## Work function and mean nearest-neighbour distance for a set of films that contain ruthenium

Each row gives work function and mean nearest-neighbour distance for one of 15 films that contain ruthenium. The values come from PBE calculations in Quantum ESPRESSO.

```
crystal          crystal structure                     film  work function (eV)  mean nearest-neighbour distance (Å)
Ta2RuRe(110)               Heusler                    9.0 Å                4.70                               2.6864
TaAlRu2(110)                P4/mmm                    8.8 Å                4.65                               2.6123
IrRu(11-20)                WC type                    6.8 Å                4.62                               2.6018
RuWO4(100)                    Cmmm                    3.4 Å                5.91                               1.9285
RuWN(100)                   P4/nmm                    4.2 Å                4.63                               2.0127
Co2Ru3(001)                      –  10 Å, Co at the surface                4.35                               2.5464
ZrCrRu2(110)                P4/mmm                    6.7 Å                4.26                               2.6055
SrHfRu2Ge2(100)             Pmn2_1                    6.6 Å                3.30                               2.5709
Al2RhRu(110)                P4/mmm                    4.2 Å                4.73                               2.5587
In3Ru(001)                P4_2/mnm                   11.1 Å                4.20                               2.7018
Al2Ru(100)                  I4/mmm                    6.3 Å                4.27                               2.5463
NiIrRu(0001)                     –  13 Å, Ru at the surface                5.27                               2.5561
Ti2Ru2SiC(001)                   –    7 Å, C at the surface                3.15                               2.1872
FeRu2Si(110)               Heusler                    8.3 Å                4.74                               2.5074
AlCo2Ru2(001)                    –   7 Å, Co at the surface                4.27                               2.5343
```

RuWO4(100) and Ti2Ru2SiC(001) mark the two ends of the work function range. The value is 5.91 eV for RuWO4(100) and 3.15 eV for Ti2Ru2SiC(001). In this table the work function and the mean nearest-neighbour distance show no clear relation. TaAlRu2(110) and RuWN(100) have nearly the same work function, 4.65 eV and 4.63 eV. Their mean nearest-neighbour distances differ clearly: 2.6123 Å against 2.0127 Å.